### Crystals of two elements: volume per atom and formation energy

Using VASP with optB86b-vdW, the volume per atom and formation energy were calculated for 18 crystals of two elements, and the results are collected below. Unlike the other columns, the mean atomic mass is determined by the formula alone.

```
crystal            volume per atom (Å³)  formation energy (eV/atom)  mean atomic mass (u)
BeS (zinc blende)                14.421                       −1.24                    21
MgS (wurtzite)                   22.688                       −1.59                    28
Al2Ge3 (Fmmm)                    18.217                        0.16                    54
AlMo (Cmme)                      15.586                        0.01                    61
Si5Sn3 (Pm)                      25.347                        0.12                    62
TiGe2 (I4/mmm)                   16.095                       −0.29                    64
InS (I4/mcm)                     24.938                       −0.56                    73
Al2Pt (I4/mcm)                   16.261                       −0.69                    83
BaSe3 (P-42_1m)                  27.756                       −1.13                    94
BaSe3 (Cmcm)                     32.462                       −1.03                    94
Nb5Mo3 (P4/mmm)                  16.977                       −0.10                    94
ZnTe (rock salt)                 23.486                       −0.18                    96
SnSe (Pnma)                      26.970                       −0.49                    99
CuSn2 (I4/mcm)                   21.027                       −0.01                   100
NbTe4 (P4/mcc)                   29.310                       −0.32                   121
IrGe (Pnma)                      15.961                       −0.30                   132
Pt2Mo (I4/mmm)                   15.533                       −0.23                   162
Rb2Hg7 (P-3m1)                   30.888                       −0.24                   175
```

Of all entries, the formation energy is highest for Al2Ge3, at 0.16 eV/atom, and lowest for MgS, at −1.59 eV/atom. For these crystals, volume per atom and formation energy vary largely independently of one another. The 3 crystals that contain sulfur have a mean formation energy of −1.13 eV/atom, compared with −0.31 eV/atom for the rest.